In this exercise we look at 13 crystals of space group P6_3mc. For each one, the elastic constant C11 and elastic constant C33 were calculated with PBEsol, using VASP.

| crystal | C11 (GPa) | C33 (GPa) |
|---|---|---|
| BeAuSb | 128.3 | 91.41 |
| HgCdSe2 | 72.3 | 81.80 |
| KSnSb | 45.2 | 31.61 |
| Ga4SbAs3 | 118.7 | 138.54 |
| Si2PbC3 | 337.4 | 421.60 |
| Ga4SbP3 | 138.8 | 166.95 |
| SiC | 496.8 | 545.66 |
| NbAlC2 | 291.0 | 151.93 |
| Hg2SeS | 75.5 | 88.25 |
| CdHgS2 | 85.3 | 94.52 |
| HgCdTe2 | 60.9 | 68.69 |
| Ga4SbN3 | 151.2 | 246.89 |
| TaGaC2 | 282.1 | 279.59 |

If we sort by elastic constant C11, SiC comes out on top with 496.8 GPa and KSnSb ends up last with 45.2 GPa. Now compare elastic constant C33 with elastic constant C11. On the whole, the crystals with a higher elastic constant C33 are also the ones whose elastic constant C11 is higher.

An exception appears with Ga4SbN3 and NbAlC2. Although Ga4SbN3 has the higher elastic constant C33 (246.89 GPa against 151.93 GPa), its elastic constant C11 of 151.2 GPa is lower than the 291.0 GPa of NbAlC2. Among the crystals, 4 contain carbon. Their elastic constant C11 averages 351.8 GPa, and that of the other crystals averages 97.4 GPa. The series Ga4SbN3 151.2 GPa, Ga4SbP3 138.8 GPa, Ga4SbAs3 118.7 GPa changes only one element, moving down a group, and the elastic constant C11 decreases every time.